# Crystals of four elements: density of states near the Fermi level and Fermi velocity

Below are 8 crystals of four elements. For each, the density of states near the Fermi level and Fermi velocity are given. The values come from vdW-DF-C09 calculations in SIESTA. A relaxation with PBE preceded these calculations.

```
crystal   structure  DOS within 0.2 eV of the Fermi level (states/eV per atom)  mean Fermi velocity (×10⁵ m/s)
AlCoAgPt       P4mm                                                      0.950                           2.669
NaGaTeSe     P4/mmm                                                      0.722                           2.873
AlAgPtIr       P4mm                                                      0.661                           4.699
AlNiAgPt       P4mm                                                      0.455                           5.204
TiNbCN          R3m                                                      0.348                           6.182
GaCuTeSe     P4/mmm                                                      0.441                           7.084
GaAgTeSe     P4/mmm                                                      0.441                           7.877
GaHgTeSe     P4/mmm                                                      0.386                           7.951
```

In most cases a higher Fermi velocity goes with a lower density of states near the Fermi level. This is a tendency, not a law. Compare GaAgTeSe and TiNbCN. The Fermi velocity of GaAgTeSe is higher: 7.877 ×10⁵ m/s against 6.182 ×10⁵ m/s. But its density of states near the Fermi level is higher: 0.441 states/eV per atom against 0.348 states/eV per atom.